We calculated the band gaps of 7 crystals of space group C2/m with LDA+U, using SIESTA, and collected the results in the table. The crystal structures were relaxed beforehand with another method, r2SCAN. Mean atomic masses were taken from the formulas, not from the calculations.

| crystal | mean atomic mass (u) | band gap (eV) |
|---|---|---|
| SiGe3O8 | 31.2 | 2.1 |
| V2Zn2O7 | 31.3 | 2.2 |
| TiGe3O8 | 32.8 | 1.9 |
| Ge3SnO8 | 38.7 | 1.0 |
| HfGe3O8 | 43.7 | 1.8 |
| InCu7O4 | 52.0 | 0.6 |
| CdCu2SnO4 | 52.8 | 0.3 |

Start with the extremes: the band gap is largest for V2Zn2O7, at 2.2 eV, and smallest for CdCu2SnO4, at 0.3 eV. Where the band gap is larger, the mean atomic mass is usually lower. One pair that goes against it is V2Zn2O7 (band gap 2.2 eV, mean atomic mass 31.3 u) and SiGe3O8 (band gap 2.1 eV, mean atomic mass 31.2 u). V2Zn2O7 has the larger band gap, yet its mean atomic mass is higher.